## Calculated electron affinity and band gap of films with (11-20) faces

The 10 films with (11-20) faces in the table were treated with PBE in Quantum ESPRESSO 7.5, and their electron affinity and band gap are given as calculated.

| crystal | crystal structure | film | electron affinity (eV) | band gap (eV) |
|---|---|---|---|---|
| Al2CS(11-20) | P3m1 | 5.2 Å | 3.707 | 0.825 |
| Al3GaPN3(11-20) | P3m1 | 4.9 Å | 3.720 | 1.387 |
| AlBN2(11-20) | P3m1 | 4.3 Å | 3.055 | 1.884 |
| Ge(11-20) | P6_3/mmc | 4.1 Å, H-capped | 2.740 | 2.651 |
| SiSn(11-20) | R-3m | 8.5 Å, H-capped | 3.739 | 0.802 |
| AlInBiSb(11-20) | R3m | 9.2 Å | 3.859 | 0.638 |
| CdZnS2(11-20) | R3m | 6.0 Å | 3.962 | 1.998 |
| B2PN(11-20) | P3m1 | 8.7 Å | 3.882 | 0.856 |
| GaAlSb2(11-20) | P3m1 | 4.4 Å | 3.773 | 1.436 |
| YScAlN3(11-20) | P3m1 | 9.6 Å | 2.117 | 1.076 |

No crystal in the table exceeds Ge(11-20) in band gap, at 2.651 eV, and none falls below AlInBiSb(11-20), at 0.638 eV. Ranked by band gap, the crystals show no orderly sequence in electron affinity.